**Density of states near the Fermi level, defect formation energy and maximum shift of a host atom computed for point defects in crystals that contain sulfur**

For 6 point defects in crystals that contain sulfur, the density of states near the Fermi level, defect formation energy and maximum shift of a host atom were calculated with PBE in VASP and are given in the table.

```
crystal  crystal structure                                     defect  DOS within 0.4 eV of the Fermi level (states/eV per atom)  defect formation energy (eV)  max. shift of a host atom (Å)
Ag3AsS4              P-43m          Ag interstitial, cell of 33 atoms                                                      0.168                          0.53                           1.36
Hf4CS2N              P-3m1                N vacancy, cell of 31 atoms                                                      0.348                          2.97                           0.03
Hf2S              P6_3/mmc           N interstitial, cell of 25 atoms                                                      0.391                         −3.41                           0.10
V4GeS8               F-43m  S vacancy (4-fold site), cell of 25 atoms                                                      0.494                          1.61                           0.33
Ni3S4                Fd-3m                S vacancy, cell of 27 atoms                                                      0.587                          1.07                           0.48
NiS              NiAs type         S-on-Ni antisite, cell of 36 atoms                                                      0.743                          2.41                           0.09
```

The maximum shift of a host atom ranges from 0.03 Å for the N vacancy in Hf4CS2N to 1.36 Å for the Ag interstitial in Ag3AsS4. Crystals with a larger maximum shift of a host atom tend to have a lower defect formation energy. The S vacancy in Ni3S4 does not follow this tendency. Compared with the N interstitial in Hf2S, it has the larger maximum shift of a host atom (0.48 Å against 0.10 Å), but the higher defect formation energy (1.07 eV against −3.41 eV). The defects are neutral, and their energies refer to atoms exchanged with the pure elements.